## Crystals that contain tin: volume per atom and density

Values of volume per atom and density were computed with r2SCAN+SOC in the unnamed plane-wave code for 8 crystals that contain tin. They are listed below. The mean atomic mass given in the table is obtained from the formula, not from the calculations.

| crystal | volume per atom (Å³) | mean atomic mass (u) | density (g/cm³) |
|---|---|---|---|
| PtSn (NiAs type) | 20.238 | 156.9 | 12.87 |
| CuAuPd4Sn2 (Pmmm) | 16.148 | 115.5 | 11.87 |
| LuPd2Sn (Heusler) | 18.476 | 126.6 | 11.38 |
| TiPd2Sn (Heusler) | 16.517 | 94.9 | 9.54 |
| ScPd2Sn (Heusler) | 17.467 | 94.1 | 8.95 |
| BaSnO3 (cubic perovskite) | 14.100 | 60.8 | 7.16 |
| Ba2TiSnO6 (Fm-3m) | 13.402 | 53.7 | 6.66 |
| SiSnP2 (I-42d) | 21.686 | 52.2 | 4.00 |

The mean atomic mass and the density tend to increase together: crystals with a higher mean atomic mass mostly have a higher density. The trend is broken by LuPd2Sn and CuAuPd4Sn2. With 126.6 u, LuPd2Sn has a higher mean atomic mass than CuAuPd4Sn2 with 115.5 u, but the density of LuPd2Sn (11.38 g/cm³) is lower than that of CuAuPd4Sn2 (11.87 g/cm³). The lower density of LuPd2Sn compared with CuAuPd4Sn2 follows from the room its atoms occupy, 18.476 Å³ per atom against 16.148 Å³. This outweighs their higher mean mass.